For 9 crystals with the Heusler structure, the Fermi velocity and density of states near the Fermi level given below were obtained from LDA calculations carried out in Elk. The crystal structures used here had previously been relaxed with PBEsol. The mean atomic mass is included for reference. It is derived from the formula rather than from the calculations.

```
crystal  mean Fermi velocity (×10⁵ m/s)  DOS within 0.2 eV of the Fermi level (states/eV per atom)  mean atomic mass (u)
LiGaAg2                           12.21                                                       0.27                    73
LiAl2Pd                           10.73                                                       0.22                    42
LiAl2Pt                           10.03                                                       0.24                    64
LiAl2Ni                            9.40                                                       0.25                    30
MgAlRh2                            8.30                                                       0.28                    64
MgZnPd2                            7.03                                                       0.43                    76
ZrZnAg2                            5.77                                                       0.36                    93
Al2NiRu                            4.52                                                       0.40                    53
LiLu2Pt                            3.12                                                       0.70                   138
```

A higher Fermi velocity is, for most entries, accompanied by a lower density of states near the Fermi level. LiGaAg2 and LiAl2Pt run counter to this tendency. With 12.21 ×10⁵ m/s, LiGaAg2 has a higher Fermi velocity than LiAl2Pt with 10.03 ×10⁵ m/s, but a higher density of states near the Fermi level: 0.27 states/eV per atom compared with 0.24 states/eV per atom.

Replacing one element successively by those below it in its group does not shift the density of states near the Fermi level consistently in one direction (LiAl2Ni 0.25 states/eV per atom, LiAl2Pd 0.22 states/eV per atom, LiAl2Pt 0.24 states/eV per atom). The highest density of states near the Fermi level in the table belongs to LiLu2Pt (0.70 states/eV per atom), the lowest density of states near the Fermi level to LiAl2Pd (0.22 states/eV per atom). The mean density of states near the Fermi level is 0.28 states/eV per atom for the 5 crystals that contain aluminium and 0.44 states/eV per atom for all other crystals in the table.